Calculated band gap and c/a ratio of crystals of space group P-3m1

We calculated the band gap and c/a ratio of 8 crystals of space group P-3m1 with r2SCAN in the unnamed code and list the results below. The column of mean atomic mass is fixed by the composition and does not depend on the calculations.

| crystal | band gap (eV) | mean atomic mass (u) | c/a |
|---|---|---|---|
| MgAl2C2 | 2.1 | 20.5 | 1.715 |
| RbScS2O8 | 4.8 | 26.9 | 1.517 |
| KScMo2O8 | 4.1 | 33.7 | 1.237 |
| Ba2MgH6 | 3.4 | 33.9 | 0.793 |
| Fe2Si | 0.0 | 46.6 | 1.235 |
| Ga2S3 | 0.7 | 47.1 | 2.608 |
| La2O3 | 4.2 | 65.2 | 1.557 |
| Ba3P2 | 0.6 | 94.8 | 1.273 |

The c/a ratio ranges from 0.793 for Ba2MgH6 to 2.608 for Ga2S3. No consistent trend links the c/a ratio to the band gap here.